## Results for crystals that contain zinc: effective electron mass and effective hole mass

This table holds calculated values of effective electron mass and effective hole mass for 8 crystals that contain zinc. The calculations used PBE and were run in GPAW. The crystal structures had been relaxed with LDA before these calculations. The mean atomic mass listed here is derived from the formula rather than calculated. It remains open from these calculations whether all of the crystals can be made, since some exist only on paper.

| crystal | structure | electron mass (mₑ) | hole mass (mₑ) | mean atomic mass (u) |
|---|---|---|---|---|
| Zn8Cd2Te5Se4S | Pm | 0.100 | 0.277 | 86.7 |
| Zn5CdTe2Se3S | Cm | 0.113 | 0.262 | 80.3 |
| Zn8Cd2Te3Se4S3 | Pm | 0.113 | 0.379 | 77.1 |
| Zn8Cd2TeSe4S5 | Pm | 0.134 | 0.343 | 67.6 |
| Mg3ZnSe4 | P3m1 | 0.161 | 0.430 | 56.8 |
| Mg2ZnCdO4 | P3m1 | 0.243 | 1.108 | 36.3 |
| Sc2TiZnO6 | R3 | 1.912 | 1.629 | 29.9 |
| Mg3ZnO4 | P3m1 | 0.308 | 1.006 | 25.3 |

Of all entries, Sc2TiZnO6 has the largest effective hole mass, 1.629 mₑ, and Zn5CdTe2Se3S the smallest, 0.262 mₑ. The table shows a tendency for the effective electron mass to rise along with the effective hole mass. Compare Zn8Cd2Te5Se4S and Zn5CdTe2Se3S: the effective hole mass is 0.277 mₑ for Zn8Cd2Te5Se4S and 0.262 mₑ for Zn5CdTe2Se3S, while the effective electron mass is 0.100 mₑ and 0.113 mₑ. Against the tendency, the effective electron mass of Zn8Cd2Te5Se4S is smaller.